## Values of outward shift of the neighbours, maximum shift of a host atom and defect formation energy for aluminium vacancies

The 13 aluminium vacancies below are listed with their outward shift of the neighbours, maximum shift of a host atom and defect formation energy, computed by SevenNet-l3i5+D3(BJ) in SevenNet.

```
crystal    crystal structure                                                                                 defect  mean outward shift of neighbours (Å)  max. shift of a host atom (Å)  defect formation energy (eV)
AlGaCu2O4              P-3m1                                                           Al vacancy, cell of 31 atoms                                   0.1                            0.1                         9.592
AlGaO3                   R-3                                                           Al vacancy, cell of 39 atoms                                   0.2                            0.3                        11.995
Al4TeSeS2               P3m1                                             Al vacancy (site 4 of 4), cell of 31 atoms                                  -0.2                            1.9                         0.423
Al2O3                    R-3                                             Al vacancy (site 1 of 3), cell of 39 atoms                                   0.1                            0.1                        11.954
LiAlO2                  R-3m                                                           Al vacancy, cell of 63 atoms                                   0.1                            0.1                        11.346
AlP              zinc blende                                                           Al vacancy, cell of 53 atoms                                  -0.3                            0.3                         2.096
Al4Se3S                 P3m1                                             Al vacancy (site 3 of 4), cell of 31 atoms                                  -0.7                            1.2                         2.343
Ga3AlN4                 P3m1                                                           Al vacancy, cell of 31 atoms                                   0.2                            0.3                         9.219
Al5GaN6                   Cm                                             Al vacancy (site 5 of 5), cell of 35 atoms                                   0.2                            0.2                         9.929
Al2GaN3                   Cm                                             Al vacancy (site 4 of 4), cell of 35 atoms                                   0.2                            0.2                         9.819
SrAlGeH                 P3m1                                                           Al vacancy, cell of 35 atoms                                   1.0                            1.0                         1.038
InAlN2                  P3m1                                                           Al vacancy, cell of 35 atoms                                   0.3                            0.4                         8.906
Al2CS                     Cm  Al vacancy (4-fold site), −1.6% biaxial strain in the (11-20) plane, cell of 31 atoms                                   0.5                            0.5                         4.319
```

The table shows a broad inverse relation between maximum shift of a host atom and defect formation energy: a larger maximum shift of a host atom usually accompanies a lower defect formation energy. Counter to this, the Al vacancy in AlGaO3 combines a larger maximum shift of a host atom than the Al vacancy in AlGaCu2O4 (0.3 Å against 0.1 Å) with a higher defect formation energy (11.995 eV against 9.592 eV). Extremes of defect formation energy: maximum 11.995 eV (the Al vacancy in AlGaO3), minimum 0.423 eV (the Al vacancy in Al4TeSeS2).

The defects are neutral. Their energies refer to atoms exchanged with the pure elements.